For 9 films with (11-20) faces that contain nitrogen, the mean nearest-neighbour distance and band gap were obtained from PBE calculations in VASP 6.6.1 and are collected in the following table.

| crystal | crystal structure | film | mean nearest-neighbour distance (Å) | band gap (eV) |
|---|---|---|---|---|
| InN(11-20) | – | 7 Å, In at the surface | 2.1227 | 0.52 |
| AlInSbN(11-20) | R3m | 5.9 Å | 2.1216 | 0.00 |
| ZrMoN2(11-20) | P-6m2 | 9.0 Å | 2.1169 | 0.00 |
| VN(11-20) | WC type | 8.2 Å | 1.9960 | 0.00 |
| TiMoN2(11-20) | P-6m2 | 4.3 Å | 1.9778 | 0.00 |
| MgSnN2(11-20) | P3m1 | 3.5 Å | 1.9694 | 1.24 |
| ScGaN2(11-20) | P3m1 | 8.5 Å | 1.9626 | 1.76 |
| TiNbN2(11-20) | P3m1 | 4.8 Å | 1.9483 | 0.00 |
| MgAl2N2(11-20) | R-3m | 4.5 Å | 1.8886 | 0.28 |

Within this set, the mean nearest-neighbour distance and the band gap appear to be unrelated. A similar mean nearest-neighbour distance does not imply a similar band gap, as shown by TiMoN2(11-20) (1.9778 Å, 0.00 eV) and MgSnN2(11-20) (1.9694 Å, 1.24 eV).